### Computed change in volume per atom, distance to the site's neighbours and maximum gap near the Fermi level for point defects in crystals that contain carbon

The table that follows reports the change in volume per atom, distance to the site's neighbours and maximum gap near the Fermi level of 9 point defects in crystals that contain carbon, each calculated with PBEsol in GPAW.

\begin{tabular}{lrrrrr}
\hline
crystal & crystal structure & defect & change in volume (\%) & mean distance to neighbours (Å) & max. gap near the Fermi level (eV) \\
\hline
HfC & P6\_3mc & 25\% V & -0.41 & 1.99 & 0.40 \\
Al4C3 & R-3m & Cd-doped, cell of 28 atoms & 2.29 & 2.30 & 1.82 \\
CaCO3 & R-3c & 16.7\% Al & 3.29 & 1.70 & 4.79 \\
TiSiC2 & P6\_3mc & Nb-doped, cell of 32 atoms & 0.52 & 2.03 & 1.09 \\
SnC3O8 & C2 & Al-doped, cell of 24 atoms & 6.42 & 1.82 & 2.49 \\
C & diamond & Se-doped, cell of 54 atoms & 4.35 & 1.84 & 3.17 \\
Si5SnC6 & P3m1 & 16.7\% N & -0.73 & 1.91 & 0.61 \\
SiC & P6\_3mc & B-doped, cell of 48 atoms & 0.90 & 1.95 & 1.24 \\
SiC2 & P3m1 & 2.78\% Ga & 2.69 & 1.88 & 0.26 \\
\hline
\end{tabular}

The change in volume per atom ranges from -0.73 % for Si5SnC6 with 16.7% N up to 6.42 % for Al-doped SnC3O8. In general, the distance to the site's neighbours is smaller where the change in volume per atom is larger, although the trend is not strict.

The trend does not hold for Cd-doped Al4C3 and Si5SnC6 with 16.7% N. Although the change in volume per atom of Cd-doped Al4C3, 2.29 %, is larger than that of Si5SnC6 with 16.7% N, -0.73 %, its distance to the site's neighbours is larger, at 2.30 Å against 1.91 Å. Of the entries, 4 crystals contain silicon, and their mean change in volume per atom is 0.84 %, whereas the remaining crystals average 3.19 %.